Crystals that contain boron: band gaps

We calculated the band gaps of 6 crystals that contain boron with r2SCAN, using VASP 6.6.1, and collected the results in the table below. We took structures that had already been relaxed with rVV10. We list the mean atomic mass for reference. It is taken from the formula rather than computed.

```
crystal    structure  mean atomic mass (u)  band gap (eV)
AlGaB2Sb4       Pmm2                    76          0.000
AlGaB2As4       Pmm2                    52          1.126
AlGaB2P4        Pmm2                    30          1.445
B2AsN          P-3m1                    28          0.000
Al5BN6         P-62m                    19          2.683
AlB5N6         P-62m                    14          4.397
```

We can follow one group of the periodic table in the series AlGaB2P4 1.445 eV, AlGaB2As4 1.126 eV, AlGaB2Sb4 0.000 eV. With each step down, the band gap drops. Crystals with a higher mean atomic mass tend to have a smaller band gap, though not in every case. For AlGaB2As4 against B2AsN it works the other way: the higher mean atomic mass belongs to AlGaB2As4 (52 u against 28 u), but the band gap of AlGaB2As4 is larger (1.126 eV against 0.000 eV). The mean band gap is 0.857 eV for the group of 3 crystals that contain gallium, against 2.360 eV outside that group.